Effective electron mass, effective hole mass and minimum direct gap across crystals that contain rubidium

This table lists 6 crystals that contain rubidium. For each one it gives the effective electron mass, effective hole mass and minimum direct gap. All values were calculated with LDA in Quantum ESPRESSO 7.5.

<table>
<tr><th>crystal</th><th>structure</th><th>electron mass (mₑ)</th><th>hole mass (mₑ)</th><th>minimum direct gap (eV)</th></tr>
<tr><td>RbLiSe</td><td>P4/nmm</td><td>0.25</td><td>0.820</td><td>2.50</td></tr>
<tr><td>RbLiS</td><td>P4/nmm</td><td>0.31</td><td>0.981</td><td>3.02</td></tr>
<tr><td>RbKIBr</td><td>R3m</td><td>0.32</td><td>1.085</td><td>3.68</td></tr>
<tr><td>RbLaS2</td><td>R-3m</td><td>0.59</td><td>0.714</td><td>2.55</td></tr>
<tr><td>RbNaPb2Cl6</td><td>P4/mmm</td><td>0.60</td><td>0.141</td><td>1.52</td></tr>
<tr><td>RbLaO2</td><td>R-3m</td><td>0.65</td><td>1.137</td><td>3.19</td></tr>
</table>

The minimum direct gap runs from 1.52 eV for RbNaPb2Cl6 up to 3.68 eV for RbKIBr. Now compare the minimum direct gap with the effective hole mass. A larger minimum direct gap mostly comes with a larger effective hole mass. Here's an exception. The minimum direct gap of RbKIBr, 3.68 eV, is larger than the 3.19 eV of RbLaO2. Even so, the effective hole mass of RbKIBr is smaller: 1.085 mₑ, where RbLaO2 has 1.137 mₑ.